**Distance to the site's neighbours and change in volume per atom of point defects in crystals that contain copper**

Below are the calculated distance to the site's neighbours and change in volume per atom of 7 point defects in crystals that contain copper. The calculations used PET-MAD-S 1.6 as implemented in UPET.

```json
[
  {"crystal": "GaInCu2O4", "crystal structure": "P-3m1", "defect": "Zn-doped, cell of 32 atoms", "mean distance to neighbours (Å)": 2.137, "change in volume (%)": 0.79},
  {"crystal": "Cu3AsS4", "crystal structure": "P-43m", "defect": "Ge-doped, cell of 32 atoms", "mean distance to neighbours (Å)": 2.265, "change in volume (%)": -0.44},
  {"crystal": "AlCuGe2P4", "crystal structure": "I-4", "defect": "Zn-doped, cell of 32 atoms", "mean distance to neighbours (Å)": 2.358, "change in volume (%)": -0.29},
  {"crystal": "LaCuSO", "crystal structure": "P4/nmm", "defect": "25% As", "mean distance to neighbours (Å)": 2.418, "change in volume (%)": 1.40},
  {"crystal": "SrCuSb", "crystal structure": "P6_3/mmc", "defect": "Ge-doped, cell of 24 atoms", "mean distance to neighbours (Å)": 2.427, "change in volume (%)": -1.25},
  {"crystal": "CaCuSb", "crystal structure": "P6_3/mmc", "defect": "Sn-doped, cell of 24 atoms", "mean distance to neighbours (Å)": 2.557, "change in volume (%)": -0.73},
  {"crystal": "LaCu5", "crystal structure": "P6/mmm", "defect": "25% Hf", "mean distance to neighbours (Å)": 3.054, "change in volume (%)": -2.85}
]
```

There is a general tendency for a larger distance to the site's neighbours to go with a smaller change in volume per atom. A departure from this pattern is seen for LaCuSO with 25% As and Ge-doped Cu3AsS4. Their distances to the site's neighbours are 2.418 Å and 2.265 Å, so LaCuSO with 25% As has the larger distance to the site's neighbours, but the changes in volume per atom are 1.40 % and -0.44 %, so the change in volume per atom of LaCuSO with 25% As is larger. Of all the entries, LaCuSO with 25% As reaches the largest change in volume per atom and LaCu5 with 25% Hf the smallest, with 1.40 % and -2.85 % respectively.